# Formation energy, mean nearest-neighbour distance, effective hole mass and band gap of crystals of space group Pm

The following table gives calculated values of formation energy, mean nearest-neighbour distance, effective hole mass and band gap for 7 crystals of space group Pm. All values were obtained with PBE+D3(BJ) in VASP.

```
crystal      formation energy (eV/atom)  mean nearest-neighbour distance (Å)  hole mass (mₑ)  band gap (eV)
Al4Ga2Sb3P3                       -0.22                                2.454           0.199          0.380
Sb8Te5S7                          -0.23                                2.649           0.437          0.391
Sb8Te4SeS7                        -0.25                                2.632           0.513          0.451
GeSn3Se3S5                        -0.39                                2.561           0.639          0.463
Mo4TeSeS6                         -0.85                                2.438           0.873          0.516
Mo4TeSe7                          -0.62                                2.543           1.032          0.661
Hf4SeS7                           -1.65                                2.544           0.324          0.744
```

Within this set, the largest band gap belongs to Hf4SeS7 (0.744 eV), while the smallest band gap is found for Al4Ga2Sb3P3 (0.380 eV). As a rule, though with some exceptions, the crystals with a larger band gap are those with a lower formation energy.

One departure concerns Mo4TeSe7 and Mo4TeSeS6. With a band gap of 0.661 eV, Mo4TeSe7 exceeds Mo4TeSeS6 (0.516 eV), while its formation energy, at -0.62 eV/atom, is higher than that of Mo4TeSeS6, at -0.85 eV/atom. A mean band gap of 0.407 eV is found for the 3 crystals that contain antimony, as against 0.596 eV for the rest of the table.

A calculation of this type says nothing about whether a given crystal can be made, and some of those listed here exist only on paper.